The minimum direct gap and maximum atomic spin moment of crystals that contain manganese

The minimum direct gap and maximum atomic spin moment of 8 crystals that contain manganese were calculated with rSCAN by means of VASP. The values are reported in the table below. The crystal structures had been relaxed beforehand with PBE.

\begin{tabular}{lrrr}
\hline
crystal & structure & minimum direct gap (eV) & max. spin moment of an atom (μB) \\
\hline
CaMn2As2 & P-3m1 & 1.1 & 4.03 \\
Mn2InAgTe4 & I-42m & 1.6 & 4.29 \\
LiMn2InTe4 & I-42m & 2.0 & 4.30 \\
Mn2InCuTe4 & I-42m & 1.2 & 4.28 \\
RbKMn2F6 & Fm-3m & 3.7 & 4.58 \\
Mn2TeSe & P-6m2 & 1.2 & 4.25 \\
BaMnSbF & P4/nmm & 1.1 & 4.09 \\
NaMn2InTe4 & I-42m & 2.0 & 4.31 \\
\hline
\end{tabular}

Of all entries, the maximum atomic spin moment of RbKMn2F6 is the largest, with 4.58 μB. The maximum atomic spin moment of CaMn2As2 is the smallest, with 4.03 μB. Crystals with a larger maximum atomic spin moment tend to have a larger minimum direct gap as well. Calculations of this kind do not show whether all of these crystals can be made, and some of them exist only on paper.